For 6 crystals of space group R32 that contain gold we calculated formation energy, volume per atom and density with PBEsol, using Quantum ESPRESSO, and collected the results in the table. Mean atomic masses are listed for reference. They follow from the formula alone.

| crystal | formation energy (eV/atom) | mean atomic mass (u) | volume per atom (Å³) | density (g/cm³) |
|---|---|---|---|---|
| Mg5Au | −0.19 | 53.1 | 19.8 | 4.457 |
| ZnAu5 | −0.08 | 175.0 | 16.5 | 17.614 |
| GaAu5 | −0.07 | 175.8 | 16.8 | 17.377 |
| Au5Sb | 0.03 | 184.4 | 18.1 | 16.943 |
| Au10SbAs | 0.06 | 180.5 | 17.7 | 16.982 |
| Au5As | 0.10 | 176.6 | 17.2 | 17.032 |

Ranking the crystals by volume per atom gives the ranking by density turned upside down, with no crystal out of place. The volume per atom ranges from 16.5 Å³ for ZnAu5 up to 19.8 Å³ for Mg5Au.